For 9 crystals of three elements, the Debye temperature, density, band gap and volume per atom were calculated with vdW-DF-C09, using SIESTA. The values are given in the table below.

| crystal | structure | elastic Debye temperature (K) | density (g/cm³) | band gap (eV) | volume per atom (Å³) |
|---|---|---|---|---|---|
| NiAuBi2 | P-3m1 | 175 | 12.5 | 0.000 | 22.4 |
| BaTaO3 | cubic perovskite | 465 | 8.9 | 0.000 | 13.6 |
| YGaO3 | cubic perovskite | 625 | 6.2 | 2.731 | 11.1 |
| NiRuBi2 | P-3m1 | 233 | 11.9 | 0.000 | 20.2 |
| GaInTe5 | I-4 | 171 | 6.1 | 0.703 | 32.2 |
| W2S5O | I4/mmm | 350 | 4.9 | 0.000 | 22.9 |
| Cs2HgSe | Heusler | 132 | 6.3 | 1.841 | 36.0 |
| Cs2HgS | Heusler | 131 | 6.1 | 1.819 | 34.0 |
| BaPbO3 | cubic perovskite | 378 | 8.0 | 0.000 | 16.2 |

In this set, the Debye temperature is highest for YGaO3 and lowest for Cs2HgS, with values of 625 K and 131 K. A larger volume per atom tends to go with a lower Debye temperature in this table. An exception is found in W2S5O and NiAuBi2: W2S5O has the larger volume per atom of the two (22.9 Å³ against 22.4 Å³), yet its Debye temperature is higher than that of NiAuBi2 (350 K against 175 K).